Lattice parameter a, minimum optical phonon frequency and minimum direct gap of crystals of space group Fm-3m

For 6 crystals of space group Fm-3m the table gives lattice parameter a, minimum optical phonon frequency and minimum direct gap. The numbers were calculated with RPBE, run in SIESTA.

```
crystal	a (Å)	min. optical phonon at Γ (cm⁻¹)	minimum direct gap (eV)
Ba2NbAlO6	8.10	132.76	2.9
Ba2ScNbO6	8.37	107.16	2.6
K2CuBiBr6	11.18	-38.89	1.5
Ba2YNbO6	8.59	-46.07	2.9
Cs2LaTlCl6	11.85	-52.11	4.0
Ba2LaNbO6	8.83	-127.49	3.0
```

As the lattice parameter a goes up, the minimum optical phonon frequency mostly goes down. K2CuBiBr6 breaks this: its lattice parameter a is larger than that of Ba2YNbO6, 11.18 Å against 8.59 Å, yet its minimum optical phonon frequency is higher, -38.89 cm⁻¹ against -46.07 cm⁻¹. Moving down the group, the minimum optical phonon frequency drops step by step: Ba2ScNbO6 107.16 cm⁻¹, Ba2YNbO6 -46.07 cm⁻¹, Ba2LaNbO6 -127.49 cm⁻¹.

Look for negative entries in the phonon frequencies. Those are imaginary frequencies written with a minus sign, and they tell us the structure isn't stable as it stands.